Calculations with PET-OMat-S in UPET provided the mean nearest-neighbour distance and maximum zone-centre phonon frequency without LO shift of the 12 crystals with the rock-salt structure listed here. The mean atomic mass is not a calculated result but follows directly from the formula.

| crystal | mean atomic mass (u) | mean nearest-neighbour distance (Å) | max. phonon at Γ, no LO shift (cm⁻¹) |
|---|---|---|---|
| SiC | 20.0 | 2.03 | 416.74 |
| TaN | 97.5 | 2.21 | 392.17 |
| ScN | 29.5 | 2.26 | 277.51 |
| LiF | 13.0 | 2.03 | 252.87 |
| DyAs | 118.7 | 2.91 | 145.60 |
| LiBr | 43.4 | 2.75 | 143.56 |
| MnSe | 67.0 | 2.71 | 141.31 |
| ErSb | 144.5 | 3.08 | 130.57 |
| InS | 73.4 | 2.85 | 112.93 |
| LaSb | 130.3 | 3.27 | 108.25 |
| CsCl | 84.2 | 3.54 | 86.54 |
| GdN | 85.6 | 2.49 | 70.94 |

As a tendency, the mean nearest-neighbour distance is smaller for the crystals with a higher maximum zone-centre phonon frequency without LO shift. DyAs does not follow this tendency: its maximum zone-centre phonon frequency without LO shift is higher than that of GdN (145.60 cm⁻¹ compared with 70.94 cm⁻¹), yet its mean nearest-neighbour distance is larger (2.91 Å compared with 2.49 Å).